### Values of gap between filled and empty levels and substitution energy for tellurium-doped crystals

Values of gap between filled and empty levels and substitution energy are given for 9 tellurium-doped crystals. They were obtained from PBE calculations run in CP2K.

| crystal | crystal structure | defect | gap between filled and empty levels (eV) | substitution energy (eV) |
|---|---|---|---|---|
| La4BiSb3 | Pm-3m | Te-doped, cell of 32 atoms | 0.000 | −1.3 |
| InAs | zinc blende | Te-doped, cell of 32 atoms | 0.000 | 0.2 |
| NbCu3Se4 | P-43m | Te-doped, cell of 32 atoms | 1.302 | 0.3 |
| Sn2SeS3 | Imm2 | Te-doped, cell of 24 atoms | 0.236 | 0.3 |
| PbS | rock salt | Te-doped, cell of 32 atoms | 0.342 | 0.7 |
| Zn2SeS | P-4m2 | Te-doped, cell of 32 atoms | 1.325 | 0.9 |
| Al2SbAs | P-4m2 | Te-doped, cell of 32 atoms | 0.000 | 1.0 |
| Al5As3P2 | R3m | Te-doped, cell of 30 atoms | 0.000 | 1.4 |
| MgCl2 | P4_2/mnm | Te-doped, −1% biaxial strain in the (001) plane, cell of 24 atoms | 1.057 | 3.5 |

The gap between filled and empty levels does not follow the substitution energy in any consistent way here. Mean gap between filled and empty levels: 0.954 eV for the 3 crystals that contain selenium, 0.233 eV for the rest. The defects are neutral. Their energies refer to atoms exchanged with the pure elements.